### Exercise: comparing electronic permittivity and band gap across crystals of space group R3m

Here are 10 crystals of space group R3m together with their electronic permittivity and band gap. These values are calculated, not measured: the method is LDA, and the program is Quantum ESPRESSO. Keep in mind that the geometries come from an earlier relaxation with PBEsol. Unlike the other columns, the mean atomic mass was not calculated with the method above but worked out from the formula.

| crystal | electronic relative permittivity | mean atomic mass (u) | band gap (eV) |
|---|---|---|---|
| SrTiO3 | 6.224 | 36.7 | 1.889 |
| Al2O3 | 3.299 | 20.4 | 4.107 |
| AlBN2 | 4.824 | 16.5 | 3.046 |
| MgZnO2 | 3.857 | 30.4 | 1.654 |
| GaBN2 | 5.390 | 27.1 | 2.849 |
| SrHfO3 | 4.367 | 62.8 | 3.760 |
| Al2AsP | 9.015 | 40.0 | 1.263 |
| AlBPN | 7.203 | 20.7 | 0.692 |
| KNbO3 | 5.536 | 36.0 | 2.118 |
| NaCNO | 2.230 | 16.3 | 4.174 |

As a rule, a larger band gap tends to come with a lower electronic permittivity in this table, though not in every case. Compare GaBN2 and MgZnO2. GaBN2 has the larger band gap, 2.849 eV against 1.654 eV. But its electronic permittivity, 5.390, is higher than the 3.857 of MgZnO2. The mean electronic permittivity is 4.252 for the 6 crystals that contain oxygen and 6.608 for those that do not.